This table holds calculated density and volume per atom for 15 crystals that contain gallium. The calculations used CHGNet 0.3.0 and were run in the chgnet package. Unlike the other columns, the mean atomic mass follows from the formula alone and needs no calculation.

```
crystal,structure,density (g/cm³),mean atomic mass (u),volume per atom (Å³)
Al8Ga2Sb5AsP4,C2,3.87,58.1,24.93
MgAlGaO4,R3m,4.14,26.4,10.59
AlGa2AsP2,I-4m2,3.87,50.5,21.69
ScGaIn2N4,P3m1,5.66,50.0,14.68
Ga3In2As3P2,Imm2,4.90,72.6,24.57
GaInAs2,R3m,5.21,83.6,26.63
Al4GaSbAs4,R3m,4.03,59.9,24.67
AlGa6Sb7,Imm2,5.15,92.7,29.91
GaInO3,Cm,6.13,46.5,12.59
Al2GaN3,I4/mmm,5.13,27.6,8.93
Ga3As2P,I-4m2,4.78,65.0,22.57
Ga3AlAs4,Pmm2,4.68,67.0,23.74
Y2GaIn2As,Amm2,6.35,92.0,24.05
Sc2GaInN4,R3m,4.81,41.3,14.26
AlGa3P4,P-43m,3.60,45.0,20.78
```

Of the crystals in the table, AlGa6Sb7 has the largest volume per atom, at 29.91 Å³, and Al2GaN3 has the smallest volume per atom, at 8.93 Å³. Where the volume per atom is larger, the mean atomic mass is mostly higher too. Al8Ga2Sb5AsP4 does not follow this: its volume per atom is larger than that of Ga3AlAs4 (24.93 Å³ against 23.74 Å³), yet its mean atomic mass is lower (58.1 u against 67.0 u). I split the table into the 3 crystals that contain nitrogen and the others. The mean volume per atom is 12.62 Å³ in the first group and 22.23 Å³ in the second.